Crystals that contain nitrogen, with mean nearest-neighbour distance and density

Calculated mean nearest-neighbour distance and density are tabulated for 13 crystals that contain nitrogen. Calculations were done with r2SCAN in VASP 6.6.1. The mean atomic mass column is fixed by composition and is not a result of the calculations.

| crystal | mean nearest-neighbour distance (Å) | mean atomic mass (u) | density (g/cm³) |
|---|---|---|---|
| ZnH8Br2N4 (C2/m) | 1.30 | 19 | 3.1 |
| Al4PN3 (Cm) | 1.96 | 23 | 3.0 |
| TiPN3 (Amm2) | 1.69 | 24 | 3.2 |
| Ge3N4 (P6_3/m) | 1.84 | 39 | 5.3 |
| TaV6N7 (R-3) | 1.95 | 42 | 7.6 |
| Al2In2AsN3 (P3m1) | 2.03 | 50 | 5.3 |
| Nb4C3N (Fmm2) | 2.25 | 53 | 7.7 |
| AlGa6As4N3 (R3m) | 2.14 | 56 | 5.3 |
| Ta2NbV3N6 (P-6) | 1.98 | 58 | 9.1 |
| ZrHf2Ti2N5 (Imm2) | 2.20 | 61 | 9.3 |
| HfNb4C2N3 (R3m) | 2.21 | 62 | 9.2 |
| TiTa2CN2 (Pm) | 2.09 | 75 | 11.0 |
| In2SbN (Pmn2_1) | 2.35 | 91 | 6.7 |

At 2.35 Å, the mean nearest-neighbour distance of In2SbN is the largest in the table. The smallest is that of ZnH8Br2N4, at 1.30 Å. A tendency is seen: as the mean nearest-neighbour distance rises, the mean atomic mass mostly rises with it.

The trend is not followed by Nb4C3N and TiTa2CN2. The mean nearest-neighbour distance of Nb4C3N is larger (2.25 Å, against 2.09 Å for TiTa2CN2), while the mean atomic mass of Nb4C3N, at 53 u, is lower than the 75 u of TiTa2CN2. One more exception concerns Al4PN3 and Ge3N4. The mean nearest-neighbour distance is larger for Al4PN3 (1.96 Å) than for Ge3N4 (1.84 Å), while the mean atomic mass of Al4PN3 (23 u) is lower than that of Ge3N4 (39 u). A close match in mean nearest-neighbour distance is found for Al4PN3 and Ta2NbV3N6, at 1.96 Å and 1.98 Å. In mean atomic mass they are clearly apart, at 23 u and 58 u.